Using MACE with MACE-MPA-0, the substitution energy and change in volume per atom were calculated for 16 arsenic-doped crystals, and the table below presents them side by side.

| crystal | crystal structure | defect | substitution energy (eV) | change in volume (%) |
|---|---|---|---|---|
| ZnCdO2 | R3m | As-doped, cell of 28 atoms | 4.122 | 3.6 |
| Si3C | P3m1 | As-doped, cell of 32 atoms | 0.142 | 7.5 |
| CdCu2SiS4 | Pmn2_1 | As-doped, cell of 32 atoms | 1.228 | 0.9 |
| ZrTiSi4 | Amm2 | As-doped, cell of 30 atoms | 0.063 | 0.6 |
| SiGe | R-3m | As-doped, cell of 28 atoms | 0.110 | -0.3 |
| Sc3GeN2 | P6_3/mmc | As-doped, cell of 36 atoms | 2.966 | 3.7 |
| BaSeS | Cc | As-doped, cell of 24 atoms | 0.794 | 1.3 |
| SiGe2 | Imma | As-doped, cell of 30 atoms | 0.062 | -0.1 |
| ZnSnP2 | I-42d | As-doped, cell of 32 atoms | 1.762 | 0.4 |
| CdCu2GeS4 | Pmn2_1 | As-doped, cell of 32 atoms | 1.105 | 1.0 |
| VSi2 | P6_422 | As-doped, cell of 27 atoms | 0.834 | 0.7 |
| Ge7Sn | Pmm2 | As-doped, cell of 32 atoms | -0.064 | -1.3 |
| SnPbTeS | R3m | As-doped, cell of 28 atoms | 0.835 | -0.7 |
| InCdSbTe | R3m | As-doped, cell of 28 atoms | -0.183 | -1.4 |
| Si4GeC3 | Amm2 | As-doped, cell of 32 atoms | -0.819 | -0.3 |
| SnO2 | Pa-3 | As-doped, cell of 24 atoms | 6.488 | 10.4 |

The two ends of the table in change in volume per atom are As-doped SnO2, with 10.4 %, and As-doped InCdSbTe, with -1.4 %, the former having the largest change in volume per atom and the latter the smallest change in volume per atom. The table suggests that the substitution energy follows the change in volume per atom in the same direction, so that a larger change in volume per atom generally goes along with a higher substitution energy. As-doped Si3C and As-doped ZnSnP2 run against this tendency. As-doped Si3C has the larger change in volume per atom (7.5 % against 0.4 %), while its substitution energy of 0.142 eV is lower than the 1.762 eV of As-doped ZnSnP2. The defects considered here are neutral, and their energies refer to atoms exchanged with the pure elements.